**Density of states near the Fermi level and maximum atomic spin moment across point defects in crystals that contain nickel**

The values in this table are density of states near the Fermi level and maximum atomic spin moment for 9 point defects in crystals that contain nickel, calculated in the unnamed plane-wave code at the r2SCAN level. The atomic positions and cell shapes were taken from a prior PBEsol relaxation.

| crystal | crystal structure | defect | DOS within 0.4 eV of the Fermi level (states/eV per atom) | max. spin moment of an atom (μB) |
|---|---|---|---|---|
| FeNiB2 | I-4m2 | O interstitial, cell of 33 atoms | 0.413 | 1.54 |
| In2Ni6BiSb | Pmm2 | 16.7% Mn | 0.572 | 3.12 |
| MnNi2Sb | Heusler | Ge-doped, cell of 32 atoms | 0.490 | 3.86 |
| Fe2CoNi2 | I4/mmm | Ag-doped, cell of 25 atoms | 0.819 | 2.88 |
| CaZnNiP2 | I-4m2 | Fe-doped, cell of 25 atoms | 0.366 | 2.23 |
| Fe4CoNi2Pd | Amm2 | Fe-on-Pd antisite, cell of 32 atoms | 0.754 | 3.05 |
| Mn2NiAuSb2 | R3m | Au-on-Ni antisite, cell of 24 atoms | 0.195 | 4.20 |
| MnFe3Ni12 | P4/mmm | 4.17% Co | 0.539 | 3.45 |
| Al4CoNiPt2 | Amm2 | 25% Cu, +1.5% biaxial strain in the (001) plane | 0.326 | 1.30 |

The maximum atomic spin moment does not say much about the density of states near the Fermi level here. The two do not follow any clear pattern. The 4 crystals that contain iron have a mean density of states near the Fermi level of 0.631 states/eV per atom, while the rest average 0.390 states/eV per atom. The highest density of states near the Fermi level in the table belongs to Ag-doped Fe2CoNi2 (0.819 states/eV per atom), and the lowest to the Au-on-Ni antisite in Mn2NiAuSb2 (0.195 states/eV per atom).